**Change in volume per atom, gap between filled and empty levels and distance to the site's neighbours computed for point defects in crystals that contain tantalum**

Below are change in volume per atom, gap between filled and empty levels and distance to the site's neighbours of 16 point defects in crystals that contain tantalum. All values were calculated in the unnamed code with r2SCAN.

| crystal | crystal structure | defect | change in volume (%) | gap between filled and empty levels (eV) | mean distance to neighbours (Å) |
|---|---|---|---|---|---|
| Ta2O5 | Pmmn | 25% Cr | -3.67 | 0.99 | 1.923 |
| TaNbO5 | Immm | W-doped, cell of 28 atoms | -0.54 | 0.00 | 1.895 |
| MgTaNbO6 | P-42_1m | W-doped, cell of 36 atoms | -0.16 | 0.08 | 1.944 |
| YTaO4 | C2/c | 12.5% Mo | -0.07 | 0.86 | 1.874 |
| LaTaO4 | Cmc2_1 | Nb-doped, cell of 24 atoms | -0.02 | 3.71 | 1.992 |
| Ta4As3P | C2 | 25% Ge | 0.68 | 0.00 | 2.631 |
| LuYTa2O8 | C2 | 6.25% N | 0.73 | 1.24 | 1.993 |
| Ta2NbN3 | R32 | Hf-doped, cell of 24 atoms | 0.75 | 0.00 | 2.260 |
| Sr2TaGaO6 | I4/m | N-doped, cell of 30 atoms | 0.79 | 0.61 | 2.021 |
| Ta2VO6 | P4_2/mnm | Sb-doped, cell of 36 atoms | 1.00 | 0.00 | 2.207 |
| Ba5Ta4O15 | P-3m1 | Cs-doped, cell of 24 atoms | 1.02 | 0.00 | 2.920 |
| Ba3SrTa2O9 | P6_3/m | S-doped, cell of 30 atoms | 1.80 | 3.39 | 2.668 |
| Ta3NbN4O4 | Cm | 25% C | 1.91 | 0.09 | 2.004 |
| CaTa4O11 | P6_322 | Zr-doped, cell of 32 atoms | 2.21 | 0.57 | 2.083 |
| TaNO | P2_1/c | As-doped, cell of 48 atoms | 3.01 | 1.37 | 2.429 |
| ScTaO4 | P2/c | Ge-doped, cell of 24 atoms | 5.88 | 0.73 | 2.357 |

- Where the distance to the site's neighbours is larger, the change in volume per atom is mostly larger as well.
- The trend does not hold for Ta4As3P with 25% Ge and Ta3NbN4O4 with 25% C. Ta4As3P with 25% Ge has the larger distance to the site's neighbours, 2.631 Å against 2.004 Å, but its change in volume per atom is smaller, 0.68 % against 1.91 %.
- Likewise, Cs-doped Ba5Ta4O15 has a larger distance to the site's neighbours than Ge-doped ScTaO4 (2.920 Å against 2.357 Å), and its change in volume per atom (1.02 %) is nonetheless smaller than that of Ge-doped ScTaO4 (5.88 %).